The table below lists the volume per atom and formation energy of 9 crystals of space group Cm, as calculated with SevenNet-0 in SevenNet.

| crystal | volume per atom (Å³) | formation energy (eV/atom) |
|---|---|---|
| YScAl3N5 | 10.77 | −1.313 |
| Sc3CoBC3 | 11.58 | −0.556 |
| CaHf2ZnO4F4 | 12.16 | −3.201 |
| CsRbNa2H4O4 | 17.77 | −1.302 |
| Al6Ga2SbP7 | 21.69 | −0.518 |
| Cd2SeS | 28.06 | −0.631 |
| MgSn2Pb2Te2Se3 | 29.63 | −0.554 |
| Cd2Pb3Te4Se | 31.75 | −0.415 |
| AlIn2Sb2As | 31.89 | −0.195 |

No crystal in the table exceeded AlIn2Sb2As in volume per atom (31.89 Å³), and none fell below YScAl3N5 (10.77 Å³). On the whole, where the volume per atom was larger, the formation energy was higher too.

One exception was CsRbNa2H4O4, whose volume per atom of 17.77 Å³ was larger than the 11.58 Å³ of Sc3CoBC3, while its formation energy, −1.302 eV/atom, was lower than that of Sc3CoBC3, −0.556 eV/atom. The 3 crystals that contain selenium had a mean volume per atom of 29.81 Å³, compared with 17.64 Å³ for the others.